**Copper interstitials and their calculated defect formation energy and maximum gap near the Fermi level**

Each row is one of 8 copper interstitials, and the columns give the defect formation energy and maximum gap near the Fermi level. The numbers are calculated, using LDA as implemented in VASP 6.6.1.

<table>
<tr><th>crystal</th><th>crystal structure</th><th>defect</th><th>defect formation energy (eV)</th><th>max. gap near the Fermi level (eV)</th></tr>
<tr><td>Ga2AsP</td><td>P-4m2</td><td>Cu interstitial, cell of 33 atoms</td><td>2.117</td><td>0.66</td></tr>
<tr><td>SnF2</td><td>P2_12_12_1</td><td>Cu interstitial, cell of 25 atoms</td><td>2.484</td><td>1.06</td></tr>
<tr><td>K2Se</td><td>antifluorite</td><td>Cu interstitial, cell of 25 atoms</td><td>2.633</td><td>1.75</td></tr>
<tr><td>Tl4GeSnF12</td><td>P-3m1</td><td>Cu interstitial, cell of 37 atoms</td><td>3.217</td><td>1.98</td></tr>
<tr><td>Ge3N4</td><td>P6_3/m</td><td>Cu interstitial, cell of 29 atoms</td><td>3.249</td><td>1.69</td></tr>
<tr><td>Mg2TiGeO6</td><td>R3</td><td>Cu interstitial, cell of 41 atoms</td><td>4.083</td><td>1.23</td></tr>
<tr><td>BP</td><td>wurtzite</td><td>Cu interstitial, cell of 37 atoms</td><td>4.575</td><td>0.39</td></tr>
<tr><td>Sr2CaF6</td><td>P-3m1</td><td>Cu interstitial, cell of 37 atoms</td><td>4.984</td><td>1.78</td></tr>
</table>

Sorting by defect formation energy tells you little about the maximum gap near the Fermi level. The two don't follow each other in any obvious way in this set. Averaged over the 3 crystals that contain germanium, the maximum gap near the Fermi level is 1.63 eV. Over the remaining crystals it is 1.13 eV.